We calculated band gaps for 9 crystals that contain silicon with LDA, using ABINIT, and put the results in the table below. All structures had already been relaxed with r2SCAN before these calculations. The mean atomic mass is fixed by the formula alone and isn't an output of the calculations.

```
crystal,mean atomic mass (u),band gap (eV)
SiO2 (P6_3/mmc),20,5.4
SiO2 (P4_12_12),20,5.5
SiO2 (P3_121),20,5.7
TiSiN2O (Cc),24,2.4
Si3Ge (P-4m2),39,0.3
Rb4SiO4 (P-1),48,2.4
W2MoSi6 (I4/mmm),70,0.0
W2MoSi3Ge3 (I4mm),85,0.0
Si2GePb5 (Cm),146,0.0
```

Mean atomic mass and band gap mostly pull in opposite directions in this table. Rb4SiO4 and Si3Ge don't follow the trend. The mean atomic mass of Rb4SiO4 is 48 u, that of Si3Ge 39 u, yet Rb4SiO4 has the larger band gap: 2.4 eV against 0.3 eV. If you split off the 5 crystals that contain oxygen, their average band gap is 4.3 eV, compared with 0.1 eV for the others.